**A computational survey of minimum direct gap and refractive index in crystals with the zinc-blende structure**

We report the minimum direct gap and refractive index of 9 crystals with the zinc-blende structure, calculated at the LDA level with Quantum ESPRESSO 7.5. All structures had been optimised with PBEsol before the present calculations.

```
crystal	minimum direct gap (eV)	long-wavelength refractive index
BeS	5.46	2.3
BP	3.39	3.0
SiC	4.51	2.6
AlP	3.02	2.9
AlN	4.14	2.1
MgS	3.22	2.0
BeO	7.59	1.8
GaP	1.66	3.3
GeC	3.47	2.8
```

A larger minimum direct gap is, for the most part, accompanied by a lower refractive index. Comparing SiC with MgS illustrates a departure from the trend. With a minimum direct gap of 4.51 eV against 3.22 eV, SiC might be expected to follow the pattern, yet its refractive index of 2.6 is higher than the 2.0 found for MgS. The series BP 3.39 eV, AlP 3.02 eV, GaP 1.66 eV differs only in one element, taken from successive rows of the same group, and shows a steady decrease in the minimum direct gap.